Calculations with PET-MAD-S 1.6 in UPET gave the distance to the site's neighbours and substitution energy for 8 gallium-doped crystals, which are tabulated below.

| crystal | crystal structure | defect | mean distance to neighbours (Å) | substitution energy (eV) |
|---|---|---|---|---|
| SnC | P6_3mc | Ga-doped, cell of 32 atoms | 2.0909 | 0.1 |
| HfBe2 | P6/mmm | Ga-doped, cell of 36 atoms | 2.2502 | -1.0 |
| Cd3HgS4 | P-43m | Ga-doped, cell of 32 atoms | 2.3283 | -1.2 |
| ZnBeSi2As4 | I-4 | Ga-doped, cell of 32 atoms | 2.4514 | 0.2 |
| In7Sb3As4 | C2 | Ga-doped, cell of 28 atoms | 2.5473 | 0.0 |
| Ta2Si | I4/mcm | Ga-doped, cell of 24 atoms | 2.6359 | 1.0 |
| AlAs | NiAs type | Ga-doped, cell of 48 atoms | 2.6669 | 0.7 |
| Mg6HgSn | P4/mmm | Ga-doped, cell of 32 atoms | 3.0872 | 0.3 |

The distance to the site's neighbours ranged from 2.0909 Å for Ga-doped SnC to 3.0872 Å for Ga-doped Mg6HgSn. In general, a larger distance to the site's neighbours went together with a higher substitution energy, although not in every case. One deviation concerned Ga-doped Cd3HgS4 and Ga-doped SnC. Although Ga-doped Cd3HgS4 had the larger distance to the site's neighbours, with 2.3283 Å against 2.0909 Å, its substitution energy (-1.2 eV) was lower than that of Ga-doped SnC (0.1 eV). All defects were neutral. Defect energies were calculated with the pure elements as the source and sink of exchanged atoms.